### Calculated minimum direct gaps of crystals that contain zinc

Below are the minimum direct gaps of 14 crystals that contain zinc. They were calculated, not measured. The method was PBEsol, and the program was Quantum ESPRESSO. Before these calculations, all structures were relaxed with LDA. The mean atomic mass is not a result of the calculations. It follows from the formula.

```json
[
  {"crystal": "Mg2ZnO3", "structure": "P-3m1", "mean atomic mass (u)": 27, "minimum direct gap (eV)": 3.4},
  {"crystal": "MgZnO2", "structure": "Cmmm", "mean atomic mass (u)": 30, "minimum direct gap (eV)": 2.1},
  {"crystal": "MgZnO2", "structure": "P4/mmm", "mean atomic mass (u)": 30, "minimum direct gap (eV)": 3.2},
  {"crystal": "MgZnO2", "structure": "R-3m", "mean atomic mass (u)": 30, "minimum direct gap (eV)": 3.2},
  {"crystal": "Mg3ZnS4", "structure": "P3m1", "mean atomic mass (u)": 33, "minimum direct gap (eV)": 2.7},
  {"crystal": "ZnO", "structure": "P4_2/mnm", "mean atomic mass (u)": 41, "minimum direct gap (eV)": 0.8},
  {"crystal": "ZnS", "structure": "zinc blende", "mean atomic mass (u)": 49, "minimum direct gap (eV)": 2.2},
  {"crystal": "ZnAl2Se2S2", "structure": "Cmm2", "mean atomic mass (u)": 49, "minimum direct gap (eV)": 2.2},
  {"crystal": "Mg3ZnSe4", "structure": "P3m1", "mean atomic mass (u)": 57, "minimum direct gap (eV)": 2.0},
  {"crystal": "ZnGa2Se2S2", "structure": "Cmm2", "mean atomic mass (u)": 61, "minimum direct gap (eV)": 1.4},
  {"crystal": "Cs2Zn3SN2", "structure": "P6/mmm", "mean atomic mass (u)": 65, "minimum direct gap (eV)": 0.7},
  {"crystal": "ZnIn2Se2S2", "structure": "Cmm2", "mean atomic mass (u)": 74, "minimum direct gap (eV)": 1.0},
  {"crystal": "ZnCd2Te2S", "structure": "Imm2", "mean atomic mass (u)": 96, "minimum direct gap (eV)": 0.6},
  {"crystal": "ZnPb2SeS2", "structure": "Cm", "mean atomic mass (u)": 104, "minimum direct gap (eV)": 1.0}
]
```

The mean atomic mass and the minimum direct gap tend to move in opposite directions. This holds for most entries. Compare Mg3ZnSe4 with ZnO. Mg3ZnSe4 has the higher mean atomic mass of the two, 57 u against 41 u. Its minimum direct gap is still larger, 2.0 eV against 0.8 eV. This pair is an exception. Mg2ZnO3 has the largest minimum direct gap of the table, 3.4 eV. ZnCd2Te2S has the smallest, 0.6 eV. These calculations do not show whether every crystal here can be made. Some of them exist only on paper.